Crystals of space group R-3m: elastic constant C44, Poisson's ratio, longitudinal speed of sound and basal-plane lattice thermal conductivity at 300 K

For 9 crystals of space group R-3m, the table gives the elastic constant C44, Poisson's ratio, longitudinal speed of sound and basal-plane lattice thermal conductivity at 300 K as calculated in the unnamed plane-wave code at the PBEsol level.

| crystal | C44 (GPa) | Poisson's ratio | longitudinal speed of sound (km/s) | basal-plane lattice thermal conductivity at 300 K (W/(m K)) |
|---|---|---|---|---|
| Sc2AlIn2N5 | 106.79 | 0.2574 | 7.664 | 9.17 |
| Si3Ge3N8 | 184.09 | 0.1945 | 10.116 | 47.00 |
| Zr3Ge3N8 | 62.93 | 0.3357 | 7.112 | 4.87 |
| Ge5SnN8 | 137.25 | 0.2188 | 7.899 | 30.80 |
| Zn2GaIn3O8 | 59.53 | 0.3186 | 6.041 | 13.11 |
| SiGe | 50.37 | 0.2194 | 6.304 | 54.90 |
| Pb8Te4SeS3 | 46.83 | 0.2620 | 3.304 | 1.10 |
| Mg3ZnGe2O8 | 84.73 | 0.2746 | 7.818 | 17.15 |
| Al4GaN5 | 176.98 | 0.1835 | 10.495 | 26.01 |

- The basal-plane lattice thermal conductivity at 300 K and the Poisson's ratio tend to move in opposite directions: a higher basal-plane lattice thermal conductivity at 300 K usually comes with a lower Poisson's ratio.
- SiGe and Al4GaN5 go against this tendency. SiGe has the higher basal-plane lattice thermal conductivity at 300 K (54.90 W/(m K) against 26.01 W/(m K)), yet its Poisson's ratio is higher: 0.2194 against 0.1835.
- Zn2GaIn3O8 and Pb8Te4SeS3 also go against the tendency. With 13.11 W/(m K), Zn2GaIn3O8 has a higher basal-plane lattice thermal conductivity at 300 K than Pb8Te4SeS3 with 1.10 W/(m K). Its Poisson's ratio is nevertheless higher: 0.3186 against 0.2620.
- SiGe has the highest basal-plane lattice thermal conductivity at 300 K in the table, 54.90 W/(m K), and Pb8Te4SeS3 has the lowest basal-plane lattice thermal conductivity at 300 K, 1.10 W/(m K).